Using SIESTA with revPBE, the band gaps were calculated for 15 crystals that contain magnesium. The table below shows what came out. The atomic positions and cell shapes come from an earlier relaxation with PBE. The mean atomic mass in the table comes from the formula of each crystal, not from the calculations. Calculations of this kind do not tell us whether all of these crystals can actually be made. Some of them exist only on paper.

| crystal | structure | band gap (eV) | mean atomic mass (u) |
|---|---|---|---|
| MgRhP2 | R3m | 0.00 | 47.3 |
| MgOsP2 | R3m | 0.00 | 69.1 |
| Mg2Mn6CN | P4/mmm | 0.00 | 40.4 |
| Mg3Cd | P6_3/mmc | 0.00 | 46.3 |
| MgRuP2 | R3m | 0.00 | 46.8 |
| Mg3Ag | P6_3/mmc | 0.00 | 45.2 |
| Mg3Au | P6_3/mmc | 0.00 | 67.5 |
| Mg3ZnS4 | Cmmm | 1.46 | 33.3 |
| Mg2CdO3 | Immm | 1.71 | 34.8 |
| MgZn5Se3S3 | P3m1 | 1.80 | 57.0 |
| MgGeO3 | C2/c | 2.56 | 29.0 |
| Mg2SiGeO6 | Cm | 3.16 | 24.5 |
| Mg4HfSiO8 | C2/m | 3.32 | 30.8 |
| ScAlMgO4 | R3m | 4.32 | 22.9 |
| MgZnSi2O6 | R3 | 4.51 | 24.2 |

There is a tendency in the table: where the mean atomic mass is higher, the band gap is usually smaller. It is a tendency, not a strict law, so some crystals may not follow it. One exception is given by MgZn5Se3S3 and Mg2Mn6CN, with values of mean atomic mass of 57.0 u and 40.4 u and values of band gap of 1.80 eV and 0.00 eV. Here the crystal with the higher mean atomic mass, MgZn5Se3S3, has the larger band gap. We can split the table into two groups. The 6 crystals that contain oxygen have an average band gap of 3.26 eV, and the other crystals average 0.36 eV.